### Notes on crystals of two elements: density of states near the Fermi level and Fermi velocity

This table gives the density of states near the Fermi level and Fermi velocity of 16 crystals of two elements. The values are results of calculations with WC in FLEUR. Before these calculations, all structures were relaxed with PBE. One column differs in kind. The mean atomic mass follows from the formula and is not a calculated result.

```
crystal     structure  DOS within 0.2 eV of the Fermi level (states/eV per atom)  mean Fermi velocity (×10⁵ m/s)  mean atomic mass (u)
NiPd           P4/mmm                                                       1.69                             2.7                  82.6
TaAl2        fluorite                                                       1.08                             3.6                  78.3
VC            WC type                                                       0.87                             2.5                  31.5
CrPb        NiAs type                                                       0.84                             4.2                 129.6
TaCu             R-3m                                                       0.78                             5.1                 122.2
AuPt        CsCl type                                                       0.76                             4.3                 196.0
VNi2           I4/mmm                                                       0.76                             2.4                  56.1
YCd2           P6/mmm                                                       0.72                             5.3                 104.6
CrP         NiAs type                                                       0.63                             3.5                  41.5
CaAg             Cmcm                                                       0.58                             5.4                  74.0
V2N         CdI2 type                                                       0.57                             3.9                  38.6
PtSb        NiAs type                                                       0.49                             7.4                 158.4
TiAl3          I4/mmm                                                       0.45                             4.5                  32.2
In2Au    antifluorite                                                       0.35                            11.6                 142.2
ZrN         rock salt                                                       0.34                            10.1                  52.6
Al2Au    antifluorite                                                       0.31                            10.9                  83.6
```

Among these crystals, the density of states near the Fermi level of NiPd is highest, namely 1.69 states/eV per atom. That of Al2Au is lowest, namely 0.31 states/eV per atom. An inverse trend is visible. Crystals with a higher Fermi velocity mostly show a lower density of states near the Fermi level. TaAl2 is an exception. Its Fermi velocity is higher than that of VNi2 (3.6 ×10⁵ m/s against 2.4 ×10⁵ m/s). Yet its density of states near the Fermi level, 1.08 states/eV per atom, is higher than that of VNi2, 0.76 states/eV per atom. TaCu is a further exception. Its Fermi velocity is higher than that of CrP, 5.1 ×10⁵ m/s against 3.5 ×10⁵ m/s. Yet its density of states near the Fermi level is higher, 0.78 states/eV per atom against 0.63 states/eV per atom.